Crystals of space group R-3m: Debye temperature and lattice parameter a

Below are Debye temperature and lattice parameter a of 6 crystals of space group R-3m. We calculated them with the unnamed plane-wave code at the PBEsol level.

```
crystal   elastic Debye temperature (K)  a (Å)
KDyTe2                            171.3   4.42
KGdTe2                            181.2   4.46
KLuTe2                            187.3   4.35
AmRbO2F2                          253.4   4.23
CeSnO4                            428.3   3.69
ZnBe6Ni                           697.0   3.67
```

The lattice parameter a and the Debye temperature tend to move in opposite directions. Compare KGdTe2 (lattice parameter a 4.46 Å, Debye temperature 181.2 K) with KDyTe2 (lattice parameter a 4.42 Å, Debye temperature 171.3 K). Here the crystal with the larger lattice parameter a has the higher Debye temperature.